This table collects r2SCAN+rVV10 results for the band gap, volume per atom and density of 13 crystals that contain magnesium. I performed the calculations with VASP. I list the mean atomic mass for reference. It follows from the chemical formula rather than from the calculations.

| crystal | mean atomic mass (u) | band gap (eV) | volume per atom (Å³) | density (g/cm³) |
|---|---|---|---|---|
| MgZnW2O8 (P2) | 49 | 3.497 | 10.89 | 7.4 |
| MgHgW2O8 (P2) | 60 | 2.797 | 11.99 | 8.3 |
| MgAsSe3 (R-3) | 67 | 1.736 | 24.81 | 4.5 |
| Mg3Sc (P6_3/mmc) | 29 | 0.000 | 22.62 | 2.2 |
| MgGeAs2 (I-42d) | 62 | 1.239 | 24.46 | 4.2 |
| Mg4Pd (Ccce) | 41 | 0.000 | 21.59 | 3.1 |
| MgCd2O3 (P-3m1) | 50 | 1.179 | 11.77 | 7.0 |
| MgSi2 (rutile) | 27 | 0.000 | 24.24 | 1.8 |
| MgPbSeS (Pm) | 86 | 0.359 | 24.65 | 5.8 |
| MgSn5O6 (Pmm2) | 59 | 0.156 | 17.13 | 5.8 |
| MgCdGe2O4 (P4mm) | 43 | 1.588 | 13.21 | 5.4 |
| Mg3BeTe4 (P-43m) | 74 | 2.909 | 30.42 | 4.0 |
| Mg2Sc6O (Fm-3m) | 37 | 0.000 | 20.80 | 3.0 |

I observe a tendency for the density to increase along with the band gap, with some exceptions. An exception: Mg3BeTe4 has a larger band gap than MgCd2O3 (2.909 eV against 1.179 eV), yet its density of 4.0 g/cm³ is lower than the 7.0 g/cm³ of MgCd2O3. The tendency fails as well for MgGeAs2 against MgSn5O6: the band gap is larger for MgGeAs2 (1.239 eV vs. 0.156 eV), but the density of MgGeAs2 is lower (4.2 g/cm³ vs. 5.8 g/cm³). Averaged over the 6 crystals that contain oxygen, the density is 6.2 g/cm³. The remaining crystals average 3.7 g/cm³.